## Maximum zone-centre phonon frequency without LO shift, effective hole mass and formation energy for crystals that contain gallium

Calculated values of maximum zone-centre phonon frequency without LO shift, effective hole mass and formation energy follow for 6 crystals that contain gallium. Method: r2SCAN. Program: VASP.

```
crystal	max. phonon at Γ, no LO shift (cm⁻¹)	hole mass (mₑ)	formation energy (eV/atom)
Al2GaSb2As (Imm2)	351	0.16	-0.3232
GaB2SbAs2 (P3m1)	635	0.18	0.0549
Ga2HgSe4 (I-4)	254	0.29	-0.6019
Y2GaN3 (I4/mmm)	733	0.40	-1.2622
Sc4GaN5 (I4/m)	585	0.40	-1.7677
GaBN2 (R3m)	1072	0.56	-0.5947
```

The lowest maximum zone-centre phonon frequency without LO shift is that of Ga2HgSe4, 254 cm⁻¹. The highest is that of GaBN2, 1072 cm⁻¹. The maximum zone-centre phonon frequency without LO shift and the effective hole mass broadly rise together in this table. One exception: Al2GaSb2As has a higher maximum zone-centre phonon frequency without LO shift than Ga2HgSe4, 351 cm⁻¹ against 254 cm⁻¹, but a smaller effective hole mass, 0.16 mₑ against 0.29 mₑ. Taking the 3 crystals that contain nitrogen, the maximum zone-centre phonon frequency without LO shift averages 797 cm⁻¹, against 413 cm⁻¹ for the remainder.